**Fermi velocity and density of states near the Fermi level for a set of crystals of two elements**

In the table below are the Fermi velocity and density of states near the Fermi level of 17 crystals of two elements. These values were not taken from elsewhere but calculated by us with LDA in VASP. We took the crystal structures as relaxed earlier with PBE. Unlike the other columns, the mean atomic mass was not calculated but taken from the formula of each crystal.

```
crystal,structure,mean Fermi velocity (×10⁵ m/s),mean atomic mass (u),DOS within 0.2 eV of the Fermi level (states/eV per atom)
ZrOs,CsCl type,8.9,140.7,0.21
TaPd3,I4/mmm,5.1,125.1,0.38
TaCu,R-3m,5.2,122.2,0.78
InSe,rock salt,8.3,96.9,0.51
ZnPd,P4/mmm,10.5,85.9,0.23
PdSi,P4/nmm,7.1,67.3,0.25
NiCu,C2/m,2.3,61.1,1.08
ScGe,Cmcm,4.3,58.8,0.53
FeNi3,Cu3Au type,2.9,58.0,0.85
FeCo,CsCl type,3.2,57.4,0.90
YO,rock salt,8.5,52.5,0.40
Fe3Si,Fm-3m,1.9,48.9,0.97
CuO,P4_2/mmc,3.0,39.8,0.55
Ti2O,CdI2 type,3.7,37.2,0.37
NiB,Cmcm,4.6,34.8,0.30
TiH2,I4/mmm,2.2,16.6,0.43
TiH2,fluorite,1.9,16.6,0.59
```

The highest density of states near the Fermi level in the table belongs to NiCu (1.08 states/eV per atom), and the lowest to ZrOs (0.21 states/eV per atom). On the whole, crystals with a higher Fermi velocity tend to have a lower density of states near the Fermi level, although the trend is not without exceptions. This tendency does not hold everywhere. TaCu has a higher Fermi velocity than TiH2 (I4/mmm) (5.2 ×10⁵ m/s against 2.2 ×10⁵ m/s), yet its density of states near the Fermi level of 0.78 states/eV per atom is higher than the 0.43 states/eV per atom of TiH2 (I4/mmm). With a Fermi velocity of 8.3 ×10⁵ m/s against 3.7 ×10⁵ m/s for Ti2O, InSe too has the higher Fermi velocity of its pair, and yet its density of states near the Fermi level, at 0.51 states/eV per atom, is higher than the 0.37 states/eV per atom found for Ti2O. Although the Fermi velocity of TaPd3 (5.1 ×10⁵ m/s) is very close to that of TaCu (5.2 ×10⁵ m/s), the two differ clearly in density of states near the Fermi level, with 0.38 states/eV per atom against 0.78 states/eV per atom. The 3 crystals that contain iron have a mean density of states near the Fermi level of 0.91 states/eV per atom, against 0.47 states/eV per atom for the remaining ones.